Crystals of space group I4/mmm that contain selenium, calculated volume per atom and density of states near the Fermi level

The table below lists the volume per atom and density of states near the Fermi level of 7 crystals of space group I4/mmm that contain selenium, as calculated with PBE in GPAW.

| crystal | volume per atom (Å³) | DOS within 0.2 eV of the Fermi level (states/eV per atom) |
|---|---|---|
| KNi2Se2 | 20.51 | 1.20 |
| CsNi2Se2 | 23.42 | 1.13 |
| AlNi2Se2 | 17.67 | 1.05 |
| TlNi2Se2 | 20.55 | 1.00 |
| Nb2Se5 | 40.08 | 0.54 |
| AgTe2Se | 26.22 | 0.39 |
| Cd2SnSe3 | 24.86 | 0.19 |

The volume per atom ranges from 17.67 Å³ for AlNi2Se2 to 40.08 Å³ for Nb2Se5. As a rule, the crystals with the higher density of states near the Fermi level are those with the smaller volume per atom. An exception is found in Nb2Se5 and Cd2SnSe3: Nb2Se5 has the higher density of states near the Fermi level of the two (0.54 states/eV per atom against 0.19 states/eV per atom), yet its volume per atom is larger than that of Cd2SnSe3 (40.08 Å³ against 24.86 Å³). The 4 crystals that contain nickel have a mean volume per atom of 20.54 Å³, the others one of 30.39 Å³.